We look at 9 point defects in crystals that contain carbon in this table. The density of states near the Fermi level, maximum shift of a host atom, outward shift of the neighbours and defect formation energy were calculated with PBEsol, using VASP.

| crystal | crystal structure | defect | DOS within 0.4 eV of the Fermi level (states/eV per atom) | max. shift of a host atom (Å) | mean outward shift of neighbours (Å) | defect formation energy (eV) |
|---|---|---|---|---|---|---|
| MoSiC2 | P-4m2 | Si-on-Mo antisite, cell of 32 atoms | 0.6 | 0.12 | -0.109 | -1.67 |
| Si7C | Amm2 | Si-on-C antisite, cell of 32 atoms | 0.1 | 0.34 | 0.321 | -0.09 |
| ZrTaC2 | R-3m | C vacancy, cell of 27 atoms | 0.3 | 0.10 | 0.084 | 0.75 |
| MoSi2C3 | P3m1 | C-on-Mo antisite (site 1 of 2), cell of 48 atoms | 0.2 | 0.57 | -0.421 | 2.19 |
| WMoC | P3m1 | W vacancy, cell of 26 atoms | 0.4 | 0.06 | -0.058 | 2.32 |
| Zr4Al2CO | P-3m1 | Al vacancy, cell of 31 atoms | 0.5 | 0.10 | -0.006 | 2.84 |
| Hf5CN4 | Immm | N vacancy (site 2 of 2), cell of 29 atoms | 0.3 | 0.06 | 0.048 | 3.74 |
| YB2C2 | P4/mbm | Y vacancy, cell of 39 atoms | 0.1 | 0.09 | 0.003 | 3.76 |
| Ti2CN | P4/mmm | Ti vacancy (next to 4 C and 2 N), cell of 31 atoms | 0.3 | 0.07 | 0.049 | 6.78 |

The highest defect formation energy belongs to the Ti vacancy in Ti2CN (6.78 eV). The lowest defect formation energy belongs to the Si-on-Mo antisite in MoSiC2 (-1.67 eV). Crystals with a larger maximum shift of a host atom tend to have a lower defect formation energy.

The Y vacancy in YB2C2 and the W vacancy in WMoC break the pattern. The Y vacancy in YB2C2 has the larger maximum shift of a host atom, at 0.09 Å against 0.06 Å. Its defect formation energy, 3.76 eV, is higher than the 2.32 eV of the W vacancy in WMoC. Among the crystals that contain silicon, 3 in all, the mean defect formation energy is 0.14 eV. Among the others it is 3.37 eV.

We treat the defects as neutral. Atoms added or removed are exchanged with the pure elements, and the energies are given on that basis.